This table covers 10 single layers and gives energy above the bulk and electron affinity for each. The values come from rev-vdW-DF2 calculations run in VASP.

```
crystal     energy above the bulk (J/m²)  electron affinity (eV)
ScFeCl6                             0.20                    6.88
NbS2Br2                             0.24                    4.19
CrPSe4                              0.31                    5.29
CdI2                                0.21                    4.12
Cr3AlCl4O4                          0.22                    4.96
BiClO                               0.38                    4.88
La2GeBr2                            0.19                    4.45
Hg2MoO4                             0.53                    4.97
GeSn2Se6                            0.30                    5.67
PbSeO3                              0.67                    2.53
```

Electron affinity and energy above the bulk show no clear relation in this table. The mean energy above the bulk is 0.45 J/m² for the 4 crystals that contain oxygen, and 0.24 J/m² for the rest. No crystal in the table exceeds PbSeO3 in energy above the bulk, at 0.67 J/m². None falls below La2GeBr2, at 0.19 J/m².